# Crystals of space group Cm that contain sulfur: density and band gap

Below are 16 crystals of space group Cm that contain sulfur with their density and band gap. All values are calculated: PBEsol, run in GPAW.

| crystal | density (g/cm³) | band gap (eV) |
|---|---|---|
| Cu2HgSnSe3S | 6.348 | 0.000 |
| Ge2Sn2Se3S5 | 4.841 | 0.000 |
| Zn3Al3AsP2S3 | 3.486 | 1.688 |
| AlGaSeS2 | 4.020 | 1.052 |
| ZrSn3Se2S6 | 4.620 | 0.282 |
| ZnCd3TeSe2S | 5.545 | 0.553 |
| Na3LiS6 | 2.222 | 1.106 |
| TiSn3Te3SeS4 | 5.186 | 0.000 |
| CdPb4SeS4 | 7.668 | 0.526 |
| Zn3Cd3TeSe3S2 | 5.377 | 0.778 |
| HfSn3Se2S6 | 5.150 | 0.323 |
| Sn2SeS | 5.876 | 0.527 |
| Al2Ga2Se3S3 | 4.295 | 0.820 |
| AlInS3 | 3.826 | 1.472 |
| Zn3Al3As2PS3 | 3.709 | 1.420 |
| TiSn3Se2S6 | 4.528 | 0.146 |

Where the band gap is larger, the density is mostly lower. One exception: ZnCd3TeSe2S has a larger band gap than TiSn3Se2S6, 0.553 eV against 0.146 eV, but its density is higher, 5.545 g/cm³ against 4.528 g/cm³. Averaged over the 12 crystals that contain selenium, the band gap is 0.417 eV. For the others it is 1.421 eV.